### Table of density and volume per atom for crystals that contain tantalum

Listed below are the density and volume per atom of 11 crystals that contain tantalum. All values were calculated with r2SCAN using VASP.

| crystal | density (g/cm³) | volume per atom (Å³) |
|---|---|---|
| TaRuSb (half-Heusler) | 11.49 | 19.46 |
| Ta3NbRh12 (Im-3m) | 13.41 | 14.48 |
| Ba2TaBiO6 (Amm2) | 7.47 | 16.90 |
| TaNb5O15 (P1) | 5.45 | 12.85 |
| TaWMo2Si8 (Pmmm) | 7.91 | 13.67 |
| TaWMo2N4 (Amm2) | 12.30 | 10.34 |
| Ta2CN (I4_1/amd) | 14.68 | 10.97 |
| TaWMoAs3 (Amm2) | 11.42 | 16.61 |
| ZrTaSi4 (P2) | 6.90 | 15.42 |
| TaNb5P6 (Amm2) | 7.21 | 15.96 |
| Na3TaNb2O9 (Amm2) | 5.18 | 12.40 |

Sorting by the density does not bring the volume per atom into any recognisable order. For the densities given here, the mean atomic mass (in u) is divided by the volume per atom (in Å³), and the result is multiplied by 1.6605 to obtain g/cm³. The volume per atom ranges from 10.34 Å³ for TaWMo2N4 to 19.46 Å³ for TaRuSb.